Gap between filled and empty levels, outward shift of the neighbours and defect formation energy for a set of point defects in crystals that contain aluminium

The table below lists the gap between filled and empty levels, outward shift of the neighbours and defect formation energy of 10 point defects in crystals that contain aluminium, all calculated at the r2SCAN level with VASP.

<table>
<tr><th>crystal</th><th>crystal structure</th><th>defect</th><th>gap between filled and empty levels (eV)</th><th>mean outward shift of neighbours (Å)</th><th>defect formation energy (eV)</th></tr>
<tr><td>Al3InN4</td><td>P-43m</td><td>Al-on-In antisite, cell of 32 atoms</td><td>3.148</td><td>-0.2</td><td>-3.4</td></tr>
<tr><td>AlIn5N6</td><td>P3m1</td><td>Al-on-In antisite (site 4 of 5), cell of 36 atoms</td><td>0.339</td><td>-0.2</td><td>-2.9</td></tr>
<tr><td>Al3GaAs2P2</td><td>Pm</td><td>P-on-Al antisite (site 3 of 3), cell of 32 atoms</td><td>0.323</td><td>0.1</td><td>3.5</td></tr>
<tr><td>AlGa3In2As6</td><td>Cm</td><td>As-on-In antisite (site 2 of 2), cell of 24 atoms</td><td>0.166</td><td>0.0</td><td>1.9</td></tr>
<tr><td>Al5InN6</td><td>R3</td><td>Al vacancy (site 1 of 3), cell of 23 atoms</td><td>0.104</td><td>0.3</td><td>9.1</td></tr>
<tr><td>GaAlP2</td><td>Cm</td><td>P vacancy (site 3 of 6), cell of 35 atoms</td><td>0.000</td><td>-0.2</td><td>4.5</td></tr>
<tr><td>Al7As6P</td><td>R3m</td><td>As vacancy (site 6 of 6), cell of 41 atoms</td><td>0.000</td><td>-0.3</td><td>4.6</td></tr>
<tr><td>YSc3Al2N6</td><td>P3m1</td><td>N vacancy (site 5 of 6), cell of 47 atoms</td><td>0.000</td><td>0.1</td><td>4.2</td></tr>
<tr><td>Al5SbAs3P</td><td>Cm</td><td>Al vacancy (next to 1 As, 1 P and 2 Sb), cell of 29 atoms</td><td>0.000</td><td>-0.2</td><td>3.2</td></tr>
<tr><td>BaAlBO3F2</td><td>P-62c</td><td>Ba vacancy, cell of 47 atoms</td><td>0.000</td><td>0.1</td><td>12.8</td></tr>
</table>

A larger gap between filled and empty levels tends to go with a lower defect formation energy in this table. Compare the Al vacancy in Al5InN6 with the N vacancy in YSc3Al2N6: the gap between filled and empty levels is larger for the Al vacancy in Al5InN6 (0.104 eV, against 0.000 eV), whereas the defect formation energy is higher (9.1 eV, against 4.2 eV). Averaged over the 4 crystals that contain indium, the gap between filled and empty levels is 0.939 eV, compared with 0.054 eV for the others.

Each defect is treated as neutral, with its energy referred to the pure elements as the source or sink of atoms.